Point defects in crystals that contain aluminium: calculated change in volume per atom, substitution energy and distance to the site's neighbours

This table collects calculated change in volume per atom, substitution energy and distance to the site's neighbours for 17 point defects in crystals that contain aluminium, obtained with MACE-MPA-0+D3(BJ) in MACE.

```json
[
  {"crystal": "AlGa3O6", "crystal structure": "R3", "defect": "Pb-doped, cell of 40 atoms", "change in volume (%)": 4.438, "substitution energy (eV)": 7.0, "mean distance to neighbours (Å)": 2.17},
  {"crystal": "AlGaCu2O4", "crystal structure": "P-3m1", "defect": "Pb-doped, cell of 32 atoms", "change in volume (%)": 4.731, "substitution energy (eV)": 4.6, "mean distance to neighbours (Å)": 2.18},
  {"crystal": "AlInCu2O4", "crystal structure": "C2/m", "defect": "Ge-doped, cell of 32 atoms", "change in volume (%)": 0.906, "substitution energy (eV)": 3.6, "mean distance to neighbours (Å)": 1.97},
  {"crystal": "ScAlN2", "crystal structure": "R-3m", "defect": "Zn-doped, cell of 32 atoms", "change in volume (%)": 1.489, "substitution energy (eV)": 3.5, "mean distance to neighbours (Å)": 2.18},
  {"crystal": "YSc3Al2N6", "crystal structure": "C2", "defect": "Sn-doped, cell of 36 atoms", "change in volume (%)": 1.315, "substitution energy (eV)": 2.6, "mean distance to neighbours (Å)": 2.24},
  {"crystal": "Al4AsP3", "crystal structure": "Amm2", "defect": "Hg-doped, cell of 32 atoms", "change in volume (%)": 1.723, "substitution energy (eV)": 1.9, "mean distance to neighbours (Å)": 2.57},
  {"crystal": "InAlN2", "crystal structure": "I-42d", "defect": "Ga-doped, cell of 40 atoms", "change in volume (%)": 0.576, "substitution energy (eV)": 1.9, "mean distance to neighbours (Å)": 1.95},
  {"crystal": "Al3InO6", "crystal structure": "R3", "defect": "Si-doped, cell of 40 atoms", "change in volume (%)": -0.249, "substitution energy (eV)": 1.8, "mean distance to neighbours (Å)": 1.83},
  {"crystal": "Al2In3As4N", "crystal structure": "R3m", "defect": "Pb-doped, cell of 30 atoms", "change in volume (%)": 2.409, "substitution energy (eV)": 1.7, "mean distance to neighbours (Å)": 2.71},
  {"crystal": "Ga3AlAs4", "crystal structure": "Pm", "defect": "Fe-doped, cell of 32 atoms", "change in volume (%)": -0.851, "substitution energy (eV)": 1.6, "mean distance to neighbours (Å)": 2.38},
  {"crystal": "Al7As6P", "crystal structure": "Imm2", "defect": "Ge-doped, cell of 28 atoms", "change in volume (%)": -0.436, "substitution energy (eV)": 1.2, "mean distance to neighbours (Å)": 2.43},
  {"crystal": "AlGaIn2As4", "crystal structure": "R3m", "defect": "Ge-doped, cell of 32 atoms", "change in volume (%)": 0.363, "substitution energy (eV)": 1.1, "mean distance to neighbours (Å)": 2.53},
  {"crystal": "GaAlAs2", "crystal structure": "P3m1", "defect": "Sn-doped, cell of 48 atoms", "change in volume (%)": 0.463, "substitution energy (eV)": 0.7, "mean distance to neighbours (Å)": 2.60},
  {"crystal": "AlBN2", "crystal structure": "P3m1", "defect": "Si-doped, cell of 36 atoms", "change in volume (%)": 2.258, "substitution energy (eV)": -0.5, "mean distance to neighbours (Å)": 1.71},
  {"crystal": "AlSb", "crystal structure": "zinc blende", "defect": "P-doped, cell of 32 atoms", "change in volume (%)": -2.344, "substitution energy (eV)": -0.6, "mean distance to neighbours (Å)": 2.40},
  {"crystal": "ScAlGaN3", "crystal structure": "P3m1", "defect": "Si-doped, cell of 36 atoms", "change in volume (%)": -1.475, "substitution energy (eV)": -1.3, "mean distance to neighbours (Å)": 1.79},
  {"crystal": "ScAlInN3", "crystal structure": "P-3m1", "defect": "O-doped, cell of 48 atoms", "change in volume (%)": 0.041, "substitution energy (eV)": -3.1, "mean distance to neighbours (Å)": 2.33}
]
```

The values of substitution energy span from 7.0 eV for Pb-doped AlGa3O6 down to -3.1 eV for O-doped ScAlInN3. The substitution energy and the change in volume per atom tend to rise together across the table. An exception appears when Si-doped Al3InO6 is compared with Si-doped AlBN2. With a substitution energy of 1.8 eV against -0.5 eV, Si-doped Al3InO6 has the higher substitution energy, while its change in volume per atom (-0.249 %) is smaller than that of Si-doped AlBN2 (2.258 %). The tendency likewise fails for Ge-doped AlInCu2O4 and Pb-doped Al2In3As4N. With 3.6 eV, Ge-doped AlInCu2O4 exceeds Pb-doped Al2In3As4N (1.7 eV) in substitution energy, yet the change in volume per atom of Ge-doped AlInCu2O4 (0.906 %) is smaller than that of Pb-doped Al2In3As4N (2.409 %). The 4 crystals that contain oxygen have a mean substitution energy of 4.2 eV. The others have a mean substitution energy of 0.8 eV. Defect energies are computed for neutral defects. The atoms involved are exchanged with the pure elements.